Density and band gap of crystals that contain gallium

The table below lists density and band gap for 7 crystals that contain gallium, calculated with PBE+D3(BJ) in VASP 6.6.1. Calculations of this kind don't show whether all of these crystals can be made. Some of them exist only on paper.

```
crystal               density (g/cm³)  band gap (eV)
GaAuSeS (Cm)                     7.34           0.00
AlGa2B3P6 (P3m1)                 3.28           0.00
Ga2Cu2Se3S (P3m1)                5.43           0.00
AlGa2In3As3P3 (P31m)             4.75           0.19
Ga4In4Se7S (Pm)                  5.18           0.44
Ga3InN4 (P3m1)                   6.29           0.65
Ga3AlN4 (Imm2)                   4.88           1.16
```

There is no discernible trend of density with band gap among these entries.